Here are the band gaps I calculated for 8 crystals that contain aluminium, using revPBE as implemented in PySCF. I should add that the structures used here had already been relaxed with PBEsol. Unlike the other columns, the mean atomic mass was not calculated but simply taken from the formula.

```
crystal           mean atomic mass (u)  band gap (eV)
Al2O3 (Cmc2_1)                      20            4.4
LuAl3N4 (P3m1)                      39            2.9
Al3InN4 (Pm-3m)                     31            1.9
Al4As3P (Pm)                        45            1.8
AlIn3N4 (Pm-3m)                     53            0.6
Al2SbAs (P3m1)                      63            0.4
TaAl2B6 (R-3m)                      33            0.0
TiNbAlMo (F-43m)                    66            0.0
```

The band gap tends to move opposite to the mean atomic mass, in the sense that crystals whose mean atomic mass is higher mostly have a smaller band gap. Not every pair fits, though. AlIn3N4 has a mean atomic mass of 53 u and TaAl2B6 one of 33 u, so AlIn3N4 is the one with the higher mean atomic mass, and still its band gap of 0.6 eV is larger than the 0.0 eV of TaAl2B6.